The table below lists the minimum direct gap, ionisation energy and electron affinity of 10 films that contain oxygen, calculated with LDA in VASP.

| crystal | crystal structure | film | minimum direct gap (eV) | ionisation energy (eV) | electron affinity (eV) |
|---|---|---|---|---|---|
| CO2(100) | P4_12_12 | 8.0 Å | 4.35 | 8.457 | 4.141 |
| MgO(001) | rock salt | 6.2 Å | 3.63 | 5.521 | 1.894 |
| ScInO3(0001) | R-3 | 18.9 Å | 3.04 | 6.517 | 3.475 |
| Ba2SnO4(001) | – | 13 Å, Ba at the surface | 2.69 | 4.049 | 1.441 |
| LaYO3(010) | P2_1/m | 5.6 Å | 2.67 | 4.098 | 1.594 |
| TiO2(001) | – | 9 Å, O at the surface | 2.47 | 6.665 | 4.230 |
| TaNbO5(100) | Pmn2_1 | 9.5 Å | 2.09 | 6.427 | 4.387 |
| MgZn2O3(11-20) | P3m1 | 6.4 Å | 1.84 | 5.959 | 4.116 |
| Al2GaInO6(10-10) | P-3m1 | 5.4 Å | 1.76 | 6.555 | 4.797 |
| Ag2O(111) | Pn-3m | 10.7 Å | 0.44 | 5.270 | 4.829 |

The largest minimum direct gap in the table belongs to CO2(100) (4.35 eV), the smallest to Ag2O(111) (0.44 eV). The electron affinity and the minimum direct gap tend to move in opposite directions: where the electron affinity is larger, the minimum direct gap is mostly smaller. CO2(100) and LaYO3(010) run against this tendency. CO2(100) has the larger electron affinity of the two (4.141 eV and 1.594 eV), while its minimum direct gap is larger (4.35 eV and 2.67 eV). With an electron affinity of 4.141 eV for CO2(100) and 4.116 eV for MgZn2O3(11-20), the two crystals are almost equal in this respect. Their minimum direct gap, however, is 4.35 eV and 1.84 eV.